The calculations cover 13 crystals that contain germanium. They were run with HSE06@PBE in GPAW 26.7.0. The table collects the resulting band gaps. The crystal structures were relaxed beforehand with PBE. The mean atomic mass follows from the formula, not from the calculations.

| crystal | structure | band gap (eV) | mean atomic mass (u) |
|---|---|---|---|
| GePSe3 | P2_1/c | 2.2 | 68.10 |
| GeSnSb4S8 | P1 | 1.8 | 66.78 |
| WGeO5 | I4mm | 3.6 | 48.07 |
| HfGe2SnO8 | C222 | 3.5 | 47.54 |
| In2Ge2O7 | Fd-3m | 2.7 | 44.26 |
| GeSnO4 | Cc | 4.3 | 42.56 |
| Ge3SnO8 | C2/m | 2.6 | 38.72 |
| ZnGeO3 | R3c | 3.1 | 37.20 |
| GeO2 | P6_322 | 4.9 | 34.88 |
| Mg4HfGeO8 | P3m1 | 5.1 | 34.02 |
| MgCdSiGeO6 | R3 | 4.4 | 33.34 |
| GeSiO3 | Amm2 | 3.9 | 29.74 |
| SiGeO4 | P2_12_12 | 4.8 | 27.45 |

Crystals with a larger band gap mostly have a lower mean atomic mass. This is a tendency, not a strict rule. An exception appears with WGeO5 and Ge3SnO8. Of the two, WGeO5 has the larger band gap: 3.6 eV versus 2.6 eV. Its mean atomic mass, however, is higher: 48.07 u versus 38.72 u.

The mean band gap is 4.4 eV for the 3 crystals that contain silicon. It is 3.4 eV for the others. Mg4HfGeO8 has the largest band gap here, 5.1 eV. GeSnSb4S8 has the smallest, 1.8 eV.